For this exercise we take 6 crystals that contain niobium and tabulate their density of states near the Fermi level and formation energy, values that were calculated with PBEsol using CP2K. The mean atomic mass is simply obtained from the formula of each crystal, not from the calculations. We should add that calculations like these do not establish that all of the crystals can be made. Some of them exist only on paper.

```
crystal     structure  DOS within 0.2 eV of the Fermi level (states/eV per atom)  mean atomic mass (u)  formation energy (eV/atom)
SrCaNb2O6      P4/mmm                                                      0.241                    41                       -2.87
NbRuO4          I-4m2                                                      0.542                    43                       -1.77
Ti2NbMoN4      P4/mmm                                                      0.523                    43                       -1.40
Ta3Nb2C5         C2/m                                                      0.324                    79                       -0.71
NbNi4            I4/m                                                      1.120                    66                       -0.24
Nb5Ge2SnC2        R3m                                                      0.732                    75                        0.24
```

The formation energy is highest for Nb5Ge2SnC2, at 0.24 eV/atom, and lowest for SrCaNb2O6, at -2.87 eV/atom. Broadly speaking, the crystals with a higher mean atomic mass are also those with a higher formation energy, though the link is a tendency rather than a rule. One exception is Ta3Nb2C5 compared with NbNi4. Its mean atomic mass of 79 u exceeds the 66 u of NbNi4, while its formation energy of -0.71 eV/atom is lower than the -0.24 eV/atom of NbNi4.